Each row holds one of 6 films with (001) faces that contain silver. The columns give the density of states near the Fermi level, work function and mean nearest-neighbour distance, calculated with PBEsol in GPAW 26.7.0.

| crystal | crystal structure | film | DOS within 0.2 eV of the Fermi level (states/eV per atom) | work function (eV) | mean nearest-neighbour distance (Å) |
|---|---|---|---|---|---|
| Ag4Au3Sn8(001) | – | 10 Å, Ag at the surface | 0.47 | 4.292 | 2.74 |
| Li2Ag3Au(001) | – | 14 Å, Au at the surface | 0.28 | 4.127 | 2.77 |
| LiAg2(001) | – | 14 Å, Ag at the surface | 0.30 | 4.055 | 2.77 |
| Li2AgSn2(001) | I4_1/amd | 9.9 Å | 0.52 | 3.973 | 2.73 |
| CaAg(001) | Cmcm | 18.3 Å | 0.56 | 3.133 | 2.95 |
| Ca3ZnAg2(001) | – | 14 Å, Zn at the surface | 0.71 | 3.118 | 2.90 |

The largest work function in the table belongs to Ag4Au3Sn8(001), at 4.292 eV. The smallest belongs to Ca3ZnAg2(001), at 3.118 eV. A larger work function tends to go with a lower density of states near the Fermi level. The rule does not hold for every pair. Ag4Au3Sn8(001) and Li2Ag3Au(001) go against this tendency. Ag4Au3Sn8(001) has the larger work function of the two (4.292 eV against 4.127 eV). Yet its density of states near the Fermi level is higher (0.47 states/eV per atom against 0.28 states/eV per atom). The 3 crystals that contain lithium have a mean work function of 4.052 eV. The other crystals have a mean of 3.514 eV.